## Calculated values: electron affinity, minimum direct gap and ionisation energy of films with (11-20) faces

All values in the table were calculated with LAK in VASP 6.6.1 and give the electron affinity, minimum direct gap and ionisation energy of 18 films with (11-20) faces. The calculations use structures previously relaxed with r2SCAN.

```json
[
  {"crystal": "Cs2PtC2(11-20)", "crystal structure": "P-3m1", "film": "5.8 Å", "electron affinity (eV)": 0.414, "minimum direct gap (eV)": 1.3, "ionisation energy (eV)": 1.0},
  {"crystal": "LaCuO2(11-20)", "crystal structure": "R-3m", "film": "7.6 Å", "electron affinity (eV)": 1.557, "minimum direct gap (eV)": 2.3, "ionisation energy (eV)": 3.8},
  {"crystal": "Zn2BeS3(11-20)", "crystal structure": "P3m1", "film": "7.3 Å", "electron affinity (eV)": 2.798, "minimum direct gap (eV)": 3.8, "ionisation energy (eV)": 6.6},
  {"crystal": "Al2PN(11-20)", "crystal structure": "R3m", "film": "3.5 Å", "electron affinity (eV)": 2.924, "minimum direct gap (eV)": 3.4, "ionisation energy (eV)": 6.2},
  {"crystal": "HgPbS2(11-20)", "crystal structure": "R3m", "film": "4.1 Å", "electron affinity (eV)": 3.090, "minimum direct gap (eV)": 2.4, "ionisation energy (eV)": 5.4},
  {"crystal": "RbAsF6(11-20)", "crystal structure": "R-3", "film": "7.6 Å", "electron affinity (eV)": 3.254, "minimum direct gap (eV)": 6.8, "ionisation energy (eV)": 10.1},
  {"crystal": "GaAlN2(11-20)", "crystal structure": "R3m", "film": "9.4 Å", "electron affinity (eV)": 3.299, "minimum direct gap (eV)": 2.7, "ionisation energy (eV)": 5.9},
  {"crystal": "KBiS2(11-20)", "crystal structure": "R-3m", "film": "6.1 Å", "electron affinity (eV)": 3.350, "minimum direct gap (eV)": 1.0, "ionisation energy (eV)": 4.4},
  {"crystal": "CaCd2P2(11-20)", "crystal structure": "P-3m1", "film": "8.5 Å", "electron affinity (eV)": 3.384, "minimum direct gap (eV)": 1.2, "ionisation energy (eV)": 4.6},
  {"crystal": "MgBe2As2(11-20)", "crystal structure": "P-3m1", "film": "11.3 Å", "electron affinity (eV)": 3.537, "minimum direct gap (eV)": 1.3, "ionisation energy (eV)": 4.7},
  {"crystal": "GaInP2(11-20)", "crystal structure": "P3m1", "film": "8.0 Å", "electron affinity (eV)": 3.599, "minimum direct gap (eV)": 2.4, "ionisation energy (eV)": 5.8},
  {"crystal": "AlIn2Sb3(11-20)", "crystal structure": "P3m1", "film": "9.1 Å", "electron affinity (eV)": 3.725, "minimum direct gap (eV)": 1.4, "ionisation energy (eV)": 4.8},
  {"crystal": "AlGaIn3P5(11-20)", "crystal structure": "R3m", "film": "8.1 Å", "electron affinity (eV)": 3.818, "minimum direct gap (eV)": 2.2, "ionisation energy (eV)": 5.8},
  {"crystal": "CdS(11-20)", "crystal structure": "wurtzite", "film": "6.2 Å", "electron affinity (eV)": 3.864, "minimum direct gap (eV)": 2.6, "ionisation energy (eV)": 6.4},
  {"crystal": "GeSnTeSe(11-20)", "crystal structure": "R3m", "film": "8.4 Å", "electron affinity (eV)": 3.886, "minimum direct gap (eV)": 1.1, "ionisation energy (eV)": 4.9},
  {"crystal": "Al2GaIn2P5(11-20)", "crystal structure": "R3m", "film": "8.0 Å", "electron affinity (eV)": 3.887, "minimum direct gap (eV)": 2.2, "ionisation energy (eV)": 5.9},
  {"crystal": "InAlN2(11-20)", "crystal structure": "R3m", "film": "9.9 Å", "electron affinity (eV)": 4.007, "minimum direct gap (eV)": 1.4, "ionisation energy (eV)": 5.3},
  {"crystal": "GeTe(11-20)", "crystal structure": "R3m", "film": "10.4 Å", "electron affinity (eV)": 4.029, "minimum direct gap (eV)": 0.9, "ionisation energy (eV)": 4.8}
]
```

In general, the minimum direct gap is larger for crystals whose ionisation energy is higher. Compared with LaCuO2(11-20), GeSnTeSe(11-20) has the higher ionisation energy (4.9 eV against 3.8 eV), yet its minimum direct gap is smaller, at 1.1 eV against 2.3 eV. GeTe(11-20) is a further exception: its ionisation energy is higher than that of Cs2PtC2(11-20) (4.8 eV vs. 1.0 eV), yet its minimum direct gap is smaller than that of Cs2PtC2(11-20) (0.9 eV vs. 1.3 eV). In the table, the largest minimum direct gap belongs to RbAsF6(11-20) (6.8 eV) and the smallest minimum direct gap to GeTe(11-20) (0.9 eV).